Computed values for point defects in crystals that contain tellurium: defect formation energy and maximum shift of a host atom

The table lists the defect formation energy and maximum shift of a host atom of 14 point defects in crystals that contain tellurium. All values were calculated with LDA in CP2K.

```
crystal      crystal structure                                                                          defect  defect formation energy (eV)  max. shift of a host atom (Å)
Sn4Te2SeS                 P2/m     S-on-Se antisite, −1.5% biaxial strain in the (001) plane, cell of 32 atoms                         -0.12                            0.1
CdPb3Te2Se2               R-3m                                             Pb-on-Cd antisite, cell of 32 atoms                         -0.05                            0.1
GeSb2Te2Se2                R3m                     Se-on-Sb antisite (next to 3 Sb and 3 Se), cell of 28 atoms                          0.08                            0.1
GeSb2Te4                   R3m                                             Sb-on-Ge antisite, cell of 28 atoms                          0.31                            0.1
SnTe                      R-3m  Te-on-Sn antisite, +0.75% biaxial strain in the (0001) plane, cell of 32 atoms                          0.57                            0.1
Bi2Sb2Te5Se                 Pm                     Te-on-Sb antisite (next to 1 Se and 5 Te), cell of 30 atoms                          0.83                            0.1
SnBi4Te7                 P-3m1                               Te-on-Bi antisite (site 2 of 2), cell of 36 atoms                          1.14                            0.1
Bi3SbTe6                     –                        Te-on-Bi antisite (site 1 of 3), sheet, cell of 20 atoms                          1.14                            0.4
Zn5Cd5Te8S2                 Cm                                               Zn interstitial, cell of 41 atoms                          1.28                            1.1
Sb6Te7Se2                 C2/m                                               Sb interstitial, cell of 31 atoms                          1.78                            1.1
Pb5TeSe4                  R-3m                               Se-on-Pb antisite (site 1 of 3), cell of 30 atoms                          1.99                            0.3
Ge2Sb2Te5                P-3m1                                     Te vacancy (next to 6 Ge), cell of 35 atoms                          2.43                            0.2
MoTe2                 P6_3/mmc     Te-on-Mo antisite, −2% biaxial strain in the (0001) plane, cell of 24 atoms                          2.79                            0.6
MoTeSe                   P-6m2    Mo interstitial, −0.75% biaxial strain in the (0001) plane, cell of 25 atoms                          3.13                            1.2
```

The maximum shift of a host atom and the defect formation energy tend to rise together. A larger maximum shift of a host atom is mostly found with a higher defect formation energy. Against this tendency, the defect formation energy of the Zn interstitial in Zn5Cd5Te8S2 (1.28 eV) is lower than that of the Te vacancy in Ge2Sb2Te5 (2.43 eV), although the Zn interstitial in Zn5Cd5Te8S2 has a larger maximum shift of a host atom (1.1 Å against 0.2 Å). At the top of the range in defect formation energy stands the Mo interstitial in MoTeSe, with 3.13 eV. At the bottom stands the S-on-Se antisite in Sn4Te2SeS, with -0.12 eV.